Films that contain arsenic: calculated surface energy and mean nearest-neighbour distance

We calculated the surface energy and mean nearest-neighbour distance of 10 films that contain arsenic with PET-OMAD-S in UPET. The table gives the values.

```
crystal            crystal structure    film  surface energy (J/m²)  mean nearest-neighbour distance (Å)
NaBeAs(11-20)               P6_3/mmc   7.6 Å                    0.9                                 2.36
Al3GaAs3P(11-20)                 R3m  10.0 Å                    0.8                                 2.40
AlGa3As2P2(010)                   Cm   3.9 Å                    0.7                                 2.33
Ga3AlAs4(11-20)                 P3m1   6.0 Å                    0.6                                 2.43
AlGa4As5(11-20)                  R3m   4.0 Å                    0.6                                 2.41
Al2Ga2InAs5(010)                Imm2   4.0 Å                    0.6                                 2.44
LaAs(001)                  rock salt   9.3 Å                    0.5                                 3.00
GaInSbAs(010)                   Pmm2  11.0 Å                    0.5                                 2.60
GaIn2SbAs2(11-20)               P3m1   4.3 Å                    0.4                                 2.55
Ca2Si2As3Br3(010)                 Cm   6.2 Å                    0.1                                 2.49
```

On the whole, the mean nearest-neighbour distance was smaller where the surface energy was higher, although the tendency was not strict. Against this tendency, LaAs(001) had a higher surface energy than Ca2Si2As3Br3(010) (0.5 J/m² against 0.1 J/m²) but a mean nearest-neighbour distance that was larger (3.00 Å against 2.49 Å). In this set, the mean nearest-neighbour distance was largest for LaAs(001), with 3.00 Å, and smallest for AlGa3As2P2(010), with 2.33 Å.